Here we look at 10 crystals that contain bismuth. Their band gaps, given in the table, come from calculations with PW91 carried out in FLEUR MaX-R8.1. The crystal structures used here had been relaxed beforehand with another method, PBE. Unlike the other columns, the mean atomic mass needs no calculation of this kind, since it follows from the formula.

| crystal | structure | band gap (eV) | mean atomic mass (u) |
|---|---|---|---|
| ZrInCuBi | P4/nmm | 0.00 | 120 |
| YbMg2Bi2 | P-3m1 | 0.00 | 128 |
| Au5Bi | R32 | 0.00 | 199 |
| TlBiTe2 | R-3m | 0.41 | 167 |
| Ba2NaLiBi2 | P-62m | 0.43 | 120 |
| Ca2Mg4Bi3Sb | Cm | 0.71 | 93 |
| LuBi2BrO4 | P4/mmm | 1.48 | 92 |
| Sn2BiSbO7 | Imma | 2.04 | 62 |
| LuAl2BiO6 | R32 | 2.62 | 53 |
| Sn2Bi2O7 | Fd-3m | 2.72 | 70 |

Averaging the band gap over the 4 crystals that contain oxygen gives 2.21 eV, compared with 0.26 eV for the rest. Broadly speaking, the crystals with a higher mean atomic mass are those with a smaller band gap, though the link is a tendency rather than a rule. One exception is TlBiTe2 compared with ZrInCuBi. Its mean atomic mass of 167 u exceeds the 120 u of ZrInCuBi, while its band gap of 0.41 eV is larger than the 0.00 eV of ZrInCuBi.